Calculated minimum direct gaps of crystals that contain rubidium

For 6 crystals that contain rubidium, the minimum direct gaps were calculated with PBEsol using SIESTA, and the results are collected in the table below. The geometries used here were obtained from an earlier relaxation with r2SCAN. The mean atomic mass column is taken from the formula rather than from the calculations.

```
crystal	structure	mean atomic mass (u)	minimum direct gap (eV)
CsRbPdIBr5	Imm2	95	0.2
CsRbSn2Br6	P4/mmm	94	0.4
Rb3Ag3As2	R-3m	91	1.4
Rb4Ni3Pd3S8	C2	61	0.9
Rb2InAgCl6	Fm-3m	61	1.0
RbMgCl3	P6_3/mmc	43	5.0
```

The largest minimum direct gap in the table belongs to RbMgCl3, at 5.0 eV, and the smallest to CsRbPdIBr5, at 0.2 eV. Sorting the table by mean atomic mass shows the minimum direct gap generally decreasing, with some exceptions. The tendency does not hold for Rb3Ag3As2 and Rb4Ni3Pd3S8. The mean atomic mass is 91 u for Rb3Ag3As2 and 61 u for Rb4Ni3Pd3S8, while the minimum direct gap is 1.4 eV and 0.9 eV respectively, so the minimum direct gap of Rb3Ag3As2 is larger.